The following table collects surface energy and mean nearest-neighbour distance for 10 films with (11-20) faces. These are calculated values, obtained with PET-MAD-S 1.6 using UPET.

| crystal | crystal structure | film | surface energy (J/m²) | mean nearest-neighbour distance (Å) |
|---|---|---|---|---|
| TlBiTeSe(11-20) | R3m | 6.6 Å | 0.463 | 2.83 |
| Pb5Te2S3(11-20) | R-3m | 4.3 Å | 0.200 | 2.78 |
| In2SbAs(11-20) | R3m | 8.8 Å | 0.475 | 2.68 |
| VGe2Sb(11-20) | R3m | 5.4 Å | 0.685 | 2.52 |
| GaInSbP(11-20) | P3m1 | 6.3 Å | 0.376 | 2.49 |
| ZrMoN2(11-20) | P-6m2 | 8.8 Å | 2.357 | 2.13 |
| MoGeO2(11-20) | R-3m | 4.2 Å | 1.271 | 2.03 |
| MoSi3C4(11-20) | P3m1 | 7.7 Å | 2.493 | 1.85 |
| MgGeN2(11-20) | P3m1 | 4.8 Å | 1.455 | 1.84 |
| CdAs2O6(11-20) | P-31m | 7.3 Å | 1.204 | 1.82 |

Among the crystals in the table, MoSi3C4(11-20) has the highest surface energy (2.493 J/m²), and Pb5Te2S3(11-20) has the lowest surface energy (0.200 J/m²). There is a tendency in the table for the mean nearest-neighbour distance to be smaller where the surface energy is higher. We should not read too much into this tendency. For ZrMoN2(11-20) the surface energy is 2.357 J/m² and for CdAs2O6(11-20) it is 1.204 J/m², so ZrMoN2(11-20) has the higher surface energy. Its mean nearest-neighbour distance, however, is larger, at 2.13 Å against 1.82 Å. If we take the 3 crystals that contain molybdenum, their mean surface energy is 2.040 J/m². For the remaining crystals it is 0.694 J/m².